### Computed volume per atom and maximum zone-centre phonon frequency without LO shift of selected crystals that contain ruthenium

The table lists the volume per atom and maximum zone-centre phonon frequency without LO shift of 11 crystals that contain ruthenium, as calculated at the PET-OMAD-S level with UPET 0.3.1.

| crystal | structure | volume per atom (Å³) | max. phonon at Γ, no LO shift (cm⁻¹) |
|---|---|---|---|
| Nb3Ru2N5 | R-3m | 10.089 | 610.30 |
| TaAlCoRu | P4mm | 13.587 | 379.22 |
| NbNiRuSi2 | I-4m2 | 13.651 | 552.64 |
| AlRu2Mo | Heusler | 13.867 | 309.95 |
| Ti2Ru3MoSi3 | Amm2 | 13.927 | 460.90 |
| TiRu | CsCl type | 14.105 | 215.35 |
| AlAgRuW | F-43m | 14.923 | 268.60 |
| BaRu2As2 | I4/mmm | 20.815 | 277.20 |
| CdRuBiP | R3m | 21.089 | 415.21 |
| RuTe2 | Pa-3 | 21.810 | 224.32 |
| RuSb4 | P-1 | 25.116 | 223.21 |

- Where the maximum zone-centre phonon frequency without LO shift is higher, the volume per atom is mostly smaller.
- Not every pair fits. For CdRuBiP the maximum zone-centre phonon frequency without LO shift is 415.21 cm⁻¹ and the volume per atom is 21.089 Å³. For TiRu they are 215.35 cm⁻¹ and 14.105 Å³. The volume per atom of CdRuBiP is larger, although its maximum zone-centre phonon frequency without LO shift is higher.
- The largest volume per atom in the table is found for RuSb4 (25.116 Å³), and the smallest for Nb3Ru2N5 (10.089 Å³).